This table covers density of states near the Fermi level and mean nearest-neighbour distance for 11 films with (010) faces that contain silicon. The numbers come from calculations. They were run in Quantum ESPRESSO 7.5 with PBE.

```
crystal          crystal structure    film  DOS within 0.2 eV of the Fermi level (states/eV per atom)  mean nearest-neighbour distance (Å)
CoNiSiGe(010)               Pmc2_1  17.8 Å                                                      0.380                               2.2952
CoAuSi2(010)                Pmn2_1  11.0 Å                                                      0.350                               2.3412
NiPdSi2(010)                Pmc2_1  11.9 Å                                                      0.471                               2.3500
PtSi(010)                     Pnma   5.5 Å                                                      0.403                               2.3950
PdSi(010)                     Pnma   5.2 Å                                                      0.388                               2.4104
ZrTiSi4(010)                P2_1/m   3.6 Å                                                      0.516                               2.4529
ZrHfSi4(010)                  Amm2   7.4 Å                                                      0.691                               2.5136
TiSi2(010)                    Fddd   8.3 Å                                                      0.541                               2.5151
ZrHfSi2(010)                P2_1/m   5.7 Å                                                      0.403                               2.5472
Zr3Ru2WSi3(010)               Amm2   5.9 Å                                                      0.955                               2.5668
TiSi(010)                     Cmmm   6.3 Å                                                      0.756                               2.6328
```

The top value of the mean nearest-neighbour distance belongs to TiSi(010): 2.6328 Å. The bottom value belongs to CoNiSiGe(010): 2.2952 Å. There is a trend here. Where the mean nearest-neighbour distance is larger, the density of states near the Fermi level is mostly higher as well. ZrHfSi2(010) and ZrTiSi4(010) break this trend. ZrHfSi2(010) has the larger mean nearest-neighbour distance of the two, 2.5472 Å against 2.4529 Å. Yet its density of states near the Fermi level is lower: 0.403 states/eV per atom against 0.516 states/eV per atom.